# Computed mean nearest-neighbour distance, static permittivity and formation energy for a set of crystals that contain barium

This table collects the mean nearest-neighbour distance, static permittivity and formation energy of 12 crystals that contain barium. The values come from LDA calculations carried out in VASP.

```
crystal             mean nearest-neighbour distance (Å)  static relative permittivity  formation energy (eV/atom)
BaZr2PbO6 (Pmm2)                                  2.170                         64.94                       -3.26
BaCaLi2H6 (Fm-3m)                                 2.021                         58.69                       -0.65
Ba2HfTiO6 (P4mm)                                  2.118                         42.67                       -3.70
Ba2ScTaO6 (Fm-3m)                                 2.172                         38.49                       -3.63
BaSrTiSnO6 (F-43m)                                2.128                         38.14                       -3.08
BaSrZrPdO6 (F-43m)                                2.143                         26.67                       -2.81
BaS (NiAs type)                                   3.144                         15.02                       -2.15
BaCa2Sb2 (P-3m1)                                  3.179                         14.57                       -1.09
BaCl2 (Pnma)                                      3.044                          9.17                       -2.81
BaS (P6_3/mmc)                                    3.036                          8.54                       -2.10
BaCl2 (fluorite)                                  3.103                          6.90                       -2.81
BaS (zinc blende)                                 2.975                          6.53                       -1.93
```

A larger mean nearest-neighbour distance generally goes with a lower static permittivity. An exception is BaS (NiAs type). With a larger mean nearest-neighbour distance than BaS (zinc blende) (3.144 Å and 2.975 Å), it has the higher static permittivity (15.02 and 6.53). BaZr2PbO6 and BaSrTiSnO6 are close in mean nearest-neighbour distance, at 2.170 Å and 2.128 Å, yet well apart in static permittivity, at 64.94 and 38.14. At the two ends of the range in static permittivity stand BaZr2PbO6, with 64.94, and BaS (zinc blende), with 6.53. The 5 crystals that contain oxygen have a mean static permittivity of 42.18, against 17.06 for the others.